Films that contain phosphorus: calculated band gap, mean nearest-neighbour distance and ionisation energy

We report the band gap, mean nearest-neighbour distance and ionisation energy of 15 films that contain phosphorus, calculated at the PBE level with GPAW 26.7.0.

```
crystal,crystal structure,film,band gap (eV),mean nearest-neighbour distance (Å),ionisation energy (eV)
Al2InP3(11-20),P3m1,4.0 Å,2.162,2.346,5.86
Al3InP4(11-20),P3m1,4.0 Å,2.151,2.339,5.87
In3AsP2(11-20),P3m1,4.3 Å,1.731,2.533,5.30
In2AsP(11-20),R3m,4.3 Å,1.683,2.546,5.26
AlInSbP(11-20),R3m,4.3 Å,1.645,2.457,5.35
In3SbAsP(010),Cm,4.4 Å,1.445,2.593,5.08
InBP2(11-20),R3m,3.7 Å,1.170,2.050,5.36
Al3AsP2(010),Imm2,11.7 Å,1.081,2.378,5.48
Li3P(11-20),P6_3/mmc,10.6 Å,0.952,2.436,4.16
InP(110),zinc blende,16.9 Å,0.896,2.559,5.18
BP(10-10),wurtzite,8.3 Å,0.714,1.909,5.15
In3As2P(11-20),P3m1,6.5 Å,0.594,2.612,5.02
K4ZnP2(11-20),R-3m,11.3 Å,0.559,2.784,2.71
CaCd2P2(11-20),P-3m1,6.5 Å,0.465,2.669,4.50
Na3P(0001),P6_3/mmc,4.4 Å,0.458,2.894,2.60
```

Na3P(0001) shows the largest mean nearest-neighbour distance of the set (2.894 Å). At the other end lies BP(10-10), with 1.909 Å. In broad terms, the ionisation energy tends to be lower where the mean nearest-neighbour distance is larger. AlInSbP(11-20) and BP(10-10) run counter to this tendency. The mean nearest-neighbour distance of AlInSbP(11-20) (2.457 Å) exceeds that of BP(10-10) (1.909 Å), whereas the ionisation energy of AlInSbP(11-20) (5.35 eV) is higher than that of BP(10-10) (5.15 eV).